### Point defects in crystals that contain palladium: defect formation energy, maximum shift of a host atom and outward shift of the neighbours

Below are the defect formation energy, maximum shift of a host atom and outward shift of the neighbours for 11 point defects in crystals that contain palladium. All values were calculated with PET-OMat-S using UPET.

| crystal | crystal structure | defect | defect formation energy (eV) | max. shift of a host atom (Å) | mean outward shift of neighbours (Å) |
|---|---|---|---|---|---|
| ZnPdRuPb | P4mm | Pd-on-Zn antisite, cell of 32 atoms | 0.634 | 0.177 | 0.02 |
| PdPtTe2 | P-3m1 | Te-on-Pt antisite, cell of 36 atoms | 1.694 | 0.232 | 0.16 |
| PdPt3Si4 | Pm | Si vacancy (site 1 of 4), cell of 31 atoms | 1.034 | 0.154 | 0.00 |
| PdSnS | Pca2_1 | Sn-on-Pd antisite, cell of 24 atoms | 1.300 | 0.256 | 0.15 |
| PdSb | NiAs type | Sb-on-Pd antisite, cell of 32 atoms | 1.006 | 0.182 | 0.14 |
| Ni3PdSi2Ge2 | Pm | Pd vacancy, cell of 31 atoms | 1.867 | 0.290 | -0.09 |
| PdSe2 | Pa-3 | Se-on-Pd antisite, cell of 24 atoms | 1.181 | 0.143 | 0.14 |
| Fe6PdPt | P4/mmm | Pt-on-Pd antisite, cell of 32 atoms | -0.594 | 0.016 | 0.00 |
| Pd3Pt | Cu3Au type | Pt-on-Pd antisite, cell of 32 atoms | 0.086 | 0.010 | 0.00 |
| FePd3 | Cu3Au type | Fe vacancy, cell of 31 atoms | 0.912 | 0.008 | 0.01 |
| Cs2PdCl4 | P4/mmm | Cl vacancy, cell of 27 atoms | 2.550 | 0.267 | 0.21 |

On the whole, the maximum shift of a host atom is larger where the defect formation energy is higher. Against this tendency, the Se-on-Pd antisite in PdSe2 has a higher defect formation energy than the Pd-on-Zn antisite in ZnPdRuPb (1.181 eV against 0.634 eV) and still a smaller maximum shift of a host atom (0.143 Å against 0.177 Å). Grouping the crystals helps here: the 4 that contain platinum have a mean defect formation energy of 0.555 eV, the rest a mean of 1.350 eV. Each defect is neutral, and its energy is counted for atoms exchanged with the pure elements.